**Calculated change in volume per atom and distance to the site's neighbours for rhenium-doped crystals that contain sulfur**

Here 6 rhenium-doped crystals that contain sulfur appear with their change in volume per atom and distance to the site's neighbours, each computed with r2SCAN using the unnamed code.

| crystal | crystal structure | defect | change in volume (%) | mean distance to neighbours (Å) |
|---|---|---|---|---|
| SnS2 | Fd-3m | Re-doped, cell of 24 atoms | -1.07 | 2.429 |
| In2S3 | R-3c | Re-doped, cell of 30 atoms | -1.67 | 2.409 |
| SnS | Pnma | Re-doped, cell of 32 atoms | -1.68 | 2.373 |
| ZnS | wurtzite | Re-doped, cell of 48 atoms | 0.10 | 2.317 |
| CdS | zinc blende | Re-doped, cell of 32 atoms | -0.71 | 2.286 |
| Cu2ZnSnS4 | I-4 | Re-doped, cell of 32 atoms | 2.54 | 2.232 |

The distance to the site's neighbours ranges from 2.232 Å for Re-doped Cu2ZnSnS4 to 2.429 Å for Re-doped SnS2. In most pairs of crystals, the one with the larger change in volume per atom has the smaller distance to the site's neighbours. Compare Re-doped SnS2 with Re-doped SnS: Re-doped SnS2 has the larger change in volume per atom (-1.07 % versus -1.68 %) but the larger distance to the site's neighbours (2.429 Å versus 2.373 Å).